# Calculated degree of spin polarisation near the Fermi level and net spin moment per atom of crystals that contain iron

This table covers 9 crystals that contain iron. For each, it gives the degree of spin polarisation near the Fermi level and net spin moment per atom. We calculated them with PBEsol in ABINIT 10.8.3. These calculations start from structures relaxed beforehand with PBE.

```
crystal	structure	degree of spin polarisation (%)	net moment per atom (μB)
FeCo	CsCl type	58.35	2.25
FePd	CsCl type	84.60	1.71
FeNi	P4/mmm	49.94	1.65
MnFe	CsCl type	47.89	1.56
Fe3Si	Fm-3m	8.49	1.24
MnFeSn4	I422	19.62	0.66
ZnFeNiSn	P4mm	53.00	0.62
TiFeSn	half-Heusler	6.13	0.46
FeNiB2	Amm2	6.73	0.28
```

The lowest degree of spin polarisation near the Fermi level belongs to TiFeSn (6.13 %). The highest belongs to FePd (84.60 %). The degree of spin polarisation near the Fermi level tends to follow the net spin moment per atom. When the net spin moment per atom is larger, the degree of spin polarisation near the Fermi level is mostly higher. MnFe and ZnFeNiSn go against this trend. MnFe has the larger net spin moment per atom of the two, 1.56 μB against 0.62 μB. Yet its degree of spin polarisation near the Fermi level is lower: 47.89 % against 53.00 %.